## Calculated outward shift of the neighbours, maximum shift of a host atom and maximum atomic spin moment for point defects in crystals that contain rubidium

Here are the outward shift of the neighbours, maximum shift of a host atom and maximum atomic spin moment for 9 point defects in crystals that contain rubidium. All values were calculated with PBEsol, using GPAW 26.7.0.

```
crystal    crystal structure                                                               defect  mean outward shift of neighbours (Å)  max. shift of a host atom (Å)  max. spin moment of an atom (μB)
CsRbPdCl6              F-43m                                         Rb vacancy, cell of 35 atoms                                 0.070                            0.1                              0.02
CsRbSnI6               F-43m                                         Rb vacancy, cell of 35 atoms                                 0.080                            0.1                              0.02
RbH                   I4/mmm  Rb vacancy, −2% biaxial strain in the (001) plane, cell of 31 atoms                                 0.188                            0.2                              0.02
RbMgHBr2                Pmmm                                         Br vacancy, cell of 29 atoms                                −0.069                            0.1                              0.03
Rb2Te           antifluorite                                         Rb vacancy, cell of 23 atoms                                 0.117                            0.2                              0.07
RbBr               rock salt                                         Rb vacancy, cell of 31 atoms                                 0.122                            0.1                              0.07
RbMgBO3             P6_3/mmc                                         Mg vacancy, cell of 35 atoms                                 0.501                            0.6                              0.08
RbKMg2F6              P4/mmm                                   K-on-Mg antisite, cell of 30 atoms                                 0.247                            0.3                              0.11
RbKAl2F8                Cmmm                                         Al vacancy, cell of 23 atoms                                 0.016                            1.3                              0.41
```

Looking down the columns, the crystals with the larger maximum atomic spin moment usually also have the larger maximum shift of a host atom. Compare the Rb vacancy in RbBr and the Rb vacancy in RbH: the maximum atomic spin moment is larger for the Rb vacancy in RbBr (0.07 μB, against 0.02 μB), but the maximum shift of a host atom is smaller (0.1 Å, against 0.2 Å).